Survey of crystals that contain cerium with respect to degree of spin polarisation near the Fermi level, Fermi velocity and density

The following table contains 11 crystals that contain cerium. For each, the degree of spin polarisation near the Fermi level, Fermi velocity and density were computed with PBEsol in VASP.

```
crystal,degree of spin polarisation (%),mean Fermi velocity (×10⁵ m/s),density (g/cm³)
RbCeSeO (Pmm2),97.8,0.42,4.4
CeTe (rock salt),74.0,1.00,7.3
LiCeBi (half-Heusler),79.4,1.00,7.8
Ce2AsP (R-3m),55.8,1.05,6.6
CeSm (P4/mmm),49.4,1.16,8.9
Ce3In (Cu3Au type),34.0,1.24,8.6
CePt (Cmcm),46.6,1.27,12.4
Ce3Ga (Cu3Au type),15.3,1.32,8.8
Ce3Sn (Cu3Au type),35.1,1.44,8.7
Ce3Hg (I4/mmm),23.6,1.56,10.4
CePt (CsCl type),56.2,1.83,12.9
```

No crystal in the table exceeds the Fermi velocity of CePt (CsCl type), which is 1.83 ×10⁵ m/s, and none falls below that of RbCeSeO, which is 0.42 ×10⁵ m/s. There is a general tendency for the density to be higher in crystals with a higher Fermi velocity. One departure from the trend concerns Ce3Sn and CeSm. With a Fermi velocity of 1.44 ×10⁵ m/s, Ce3Sn lies above CeSm at 1.16 ×10⁵ m/s, but its density, 8.7 g/cm³, is lower than that of CeSm, 8.9 g/cm³.